### Numerical results for crystals of the Cu3Au type: Fermi velocity and Debye temperature

Listed below are 14 crystals of the Cu3Au type with their Fermi velocity and Debye temperature, calculated in GPAW 26.7.0 at the PBE level.

```json
[
  {"crystal": "Ag3Hg", "mean Fermi velocity (×10⁵ m/s)": 11.9, "elastic Debye temperature (K)": 173.4},
  {"crystal": "YSn3", "mean Fermi velocity (×10⁵ m/s)": 6.9, "elastic Debye temperature (K)": 177.8},
  {"crystal": "Ag3Au", "mean Fermi velocity (×10⁵ m/s)": 10.5, "elastic Debye temperature (K)": 194.9},
  {"crystal": "VAg3", "mean Fermi velocity (×10⁵ m/s)": 3.4, "elastic Debye temperature (K)": 229.8},
  {"crystal": "YZr3", "mean Fermi velocity (×10⁵ m/s)": 3.5, "elastic Debye temperature (K)": 244.7},
  {"crystal": "Mg3In", "mean Fermi velocity (×10⁵ m/s)": 10.5, "elastic Debye temperature (K)": 274.9},
  {"crystal": "Cu3Au", "mean Fermi velocity (×10⁵ m/s)": 8.6, "elastic Debye temperature (K)": 275.7},
  {"crystal": "Cu3Ge", "mean Fermi velocity (×10⁵ m/s)": 9.6, "elastic Debye temperature (K)": 311.6},
  {"crystal": "Rh3Ge", "mean Fermi velocity (×10⁵ m/s)": 2.4, "elastic Debye temperature (K)": 315.8},
  {"crystal": "Sc3In", "mean Fermi velocity (×10⁵ m/s)": 1.7, "elastic Debye temperature (K)": 316.1},
  {"crystal": "VPd3", "mean Fermi velocity (×10⁵ m/s)": 2.2, "elastic Debye temperature (K)": 385.2},
  {"crystal": "HfRh3", "mean Fermi velocity (×10⁵ m/s)": 4.1, "elastic Debye temperature (K)": 394.5},
  {"crystal": "Co3Ru", "mean Fermi velocity (×10⁵ m/s)": 2.7, "elastic Debye temperature (K)": 512.8},
  {"crystal": "Ni3Si", "mean Fermi velocity (×10⁵ m/s)": 1.6, "elastic Debye temperature (K)": 552.4}
]
```

The Debye temperature and the Fermi velocity tend to move in opposite directions: where the Debye temperature is higher, the Fermi velocity is mostly lower. Compared with VAg3, Cu3Ge has a higher Debye temperature (311.6 K against 229.8 K) but a Fermi velocity that is higher (9.6 ×10⁵ m/s against 3.4 ×10⁵ m/s). This pair runs against the tendency. A further exception concerns Mg3In and YSn3: Mg3In has the higher Debye temperature (274.9 K against 177.8 K), yet its Fermi velocity is higher (10.5 ×10⁵ m/s against 6.9 ×10⁵ m/s). A similar Debye temperature does not imply a similar Fermi velocity: Cu3Ge has 311.6 K and 9.6 ×10⁵ m/s, Rh3Ge has 315.8 K and 2.4 ×10⁵ m/s.